The mean nearest-neighbour distance and work function of films with (001) faces that contain tungsten

Here we compare 6 films with (001) faces that contain tungsten. For each, the table gives the mean nearest-neighbour distance and work function. These were calculated with LDA, using GPAW.

| crystal | crystal structure | film | mean nearest-neighbour distance (Å) | work function (eV) |
|---|---|---|---|---|
| Nb2W7(001) | – | 14 Å, Nb at the surface | 2.70 | 4.2 |
| Ti2W7(001) | – | 14 Å, Ti at the surface | 2.69 | 3.7 |
| W(001) | – | 14 Å, W at the surface | 2.67 | 4.4 |
| ReW2(001) | – | 13 Å, W at the surface | 2.64 | 5.2 |
| VReW(001) | – | 13 Å, V at the surface | 2.53 | 4.7 |
| CuW(001) | Cmme | 8.0 Å | 2.48 | 5.7 |

Crystals with a larger mean nearest-neighbour distance mostly have a smaller work function. This is a tendency, not a strict rule. An exception appears with Nb2W7(001) and Ti2W7(001). Of the two, Nb2W7(001) has the larger mean nearest-neighbour distance: 2.70 Å versus 2.69 Å. Its work function, however, is larger: 4.2 eV versus 3.7 eV. Nb2W7(001) has the largest mean nearest-neighbour distance here, 2.70 Å. CuW(001) has the smallest, 2.48 Å.